The table lists density and volume per atom for 11 elemental crystals, calculated with r2SCAN in the unnamed plane-wave code.

| crystal | structure | density (g/cm³) | volume per atom (Å³) |
|---|---|---|---|
| Re | fcc | 21.0 | 14.76 |
| Au | P-1 | 18.2 | 17.92 |
| W | diamond | 12.6 | 24.27 |
| Ag | R-3m | 10.4 | 17.25 |
| V | bcc | 6.4 | 13.27 |
| P | diamond | 2.6 | 19.94 |
| Si | C2 | 2.3 | 20.16 |
| O | P2/c | 2.2 | 12.12 |
| C | C2/c | 2.2 | 9.19 |
| Mg | P3_121 | 1.8 | 22.54 |
| Na | P-3m1 | 1.0 | 37.81 |

Density ranges from 1.0 g/cm³ for Na to 21.0 g/cm³ for Re. In this set of crystals, density shows no clear dependence on volume per atom. To obtain the density in g/cm³, the mean atomic mass in u is divided by the volume per atom in Å³, and the result is multiplied by 1.6605.